Crystals of four elements: bulk modulus, density, minimum optical phonon frequency and elastic constant C33

SevenNet 0.13.0 calculations with SevenNet-0 gave the bulk modulus, density, minimum optical phonon frequency and elastic constant C33 of the 10 crystals of four elements tabulated below.

| crystal | structure | bulk modulus (GPa) | density (g/cm³) | min. optical phonon at Γ (cm⁻¹) | C33 (GPa) |
|---|---|---|---|---|---|
| Sr3Hf2NbO9 | P4/mmm | 163.85 | 6.7 | 29.7 | 317 |
| Ti2SiGeO8 | I-4 | 198.54 | 4.8 | 103.3 | 199 |
| Mg2ZrGeO6 | R3 | 138.59 | 4.7 | 156.9 | 196 |
| MgCoNi2C | P4/mmm | 139.85 | 6.4 | −45.8 | 243 |
| TaNbCN | P-6m2 | 279.42 | 10.9 | 64.2 | 652 |
| ZrNiRuSi2 | I-4m2 | 171.29 | 6.9 | 114.6 | 274 |
| Mg2HfTiO6 | P4/mmm | 183.64 | 5.0 | −293.0 | 343 |
| HfW2MoN2 | P4mm | 273.32 | 14.7 | 78.7 | 424 |
| Cs2CaV4O12 | P4/mmm | 44.02 | 3.3 | 42.4 | 71 |
| BaRu2PbO6 | P4/mmm | 149.18 | 8.1 | −102.8 | 186 |

Crystals with a higher bulk modulus mostly have a higher elastic constant C33. Ti2SiGeO8 and Sr3Hf2NbO9 run against the tendency. Ti2SiGeO8 has the higher bulk modulus, 198.54 GPa against 163.85 GPa, yet the lower elastic constant C33, 199 GPa against 317 GPa. The highest bulk modulus belongs to TaNbCN (279.42 GPa), the lowest bulk modulus to Cs2CaV4O12 (44.02 GPa). Averaged over the 6 crystals that contain oxygen, the bulk modulus is 146.30 GPa. Over the others it is 215.97 GPa. A negative phonon frequency in the table represents an imaginary mode, so the structure is unstable in its present form. These calculations say nothing about whether every crystal listed can be made. Some of them exist only on paper.